Crystals of space group I4mm: calculated volume per atom and density

Below we give the volume per atom and density for 6 crystals of space group I4mm, as calculated with PBE in the unnamed code. The mean atomic mass does not come from the calculations but follows directly from the formula.

```
crystal,volume per atom (Å³),mean atomic mass (u),density (g/cm³)
MnO,10.94,35.5,5.4
NiPdIrWMo,14.59,127.4,14.5
LaAl3N2,15.99,41.3,4.3
GaSb,26.39,95.7,6.0
SrCl2,29.09,52.8,3.0
BaTlN,34.58,118.6,5.7
```

The mean atomic mass and the density follow a common trend: where the mean atomic mass is higher, the density is usually higher too. One exception is SrCl2: its mean atomic mass is higher than that of MnO (52.8 u against 35.5 u), yet its density is lower (3.0 g/cm³ against 5.4 g/cm³). Although the atoms of SrCl2 are heavier, SrCl2 is the less dense of the two because they take up more room: its volume per atom is 29.09 Å³, against 10.94 Å³ for MnO. Density is the mean atomic mass divided by the volume per atom. The highest density belongs to NiPdIrWMo (14.5 g/cm³) and the lowest density to SrCl2 (3.0 g/cm³).